The table below lists the surface energy, minimum direct gap, ionisation energy and mean nearest-neighbour distance of 9 films that contain hafnium, all calculated with PBEsol in VASP 6.6.1.

```
crystal            crystal structure    film  surface energy (J/m²)  minimum direct gap (eV)  ionisation energy (eV)  mean nearest-neighbour distance (Å)
HfO2(001)                     rutile   9.6 Å                    1.9                    4.014                     6.0                                1.965
ZrHfO4(100)                     P2_1  10.1 Å                    1.9                    3.445                     7.1                                2.051
Sr2HfTiO6(100)                  I4/m  11.2 Å                    1.2                    3.031                     6.2                                2.041
HfTiO4(100)                  P-42_1m   7.1 Å                    1.1                    2.639                     7.6                                1.904
HfTeO(11-20)                    P3m1   7.1 Å                    0.4                    1.584                     5.7                                2.212
HfSnS4(110)                     Imma   5.1 Å                    0.4                    1.201                     6.0                                2.399
HfSiC2(11-20)                 P6_3mc   6.7 Å                    1.7                    1.040                     3.9                                1.902
HfC(110)                 zinc blende   3.5 Å                    2.1                    0.717                     3.8                                2.052
Hf2NiPtSn2(11-20)                R3m   4.4 Å                    1.8                    0.324                     4.2                                2.517
```

At the top stands HfO2(001), whose minimum direct gap of 4.014 eV is the largest in the table. At the other end lies Hf2NiPtSn2(11-20), at 0.324 eV. Where the ionisation energy is higher, the minimum direct gap is usually larger too. HfTiO4(100) and HfO2(001) do not fit the pattern. The ionisation energy of HfTiO4(100), 7.6 eV, is higher than that of HfO2(001), 6.0 eV, but its minimum direct gap is smaller: 2.639 eV versus 4.014 eV. The 5 crystals that contain oxygen have a mean minimum direct gap of 2.943 eV, against 0.821 eV for the rest.